Computed band gap and mean nearest-neighbour distance of crystals of space group R3m

Calculations with PBEsol in GPAW supplied the band gap and mean nearest-neighbour distance shown for the 11 crystals of space group R3m in this table.

| crystal | band gap (eV) | mean nearest-neighbour distance (Å) |
|---|---|---|
| Li3NbTeS3 | 2.221 | 2.381 |
| VTl3Se3S | 1.370 | 2.513 |
| BaSrPI | 1.331 | 3.172 |
| Hf2NiPtGe2 | 0.748 | 2.533 |
| AlBSbP | 0.641 | 2.148 |
| ZnPbTe2 | 0.388 | 2.740 |
| NbVSiC | 0.000 | 2.208 |
| Sc2GaPt8Sb | 0.000 | 2.698 |
| InAgPI | 0.000 | 2.750 |
| VGe2B | 0.000 | 2.274 |
| Pt4Si3Ge | 0.000 | 2.497 |

Across these crystals, knowing the band gap says little about the mean nearest-neighbour distance.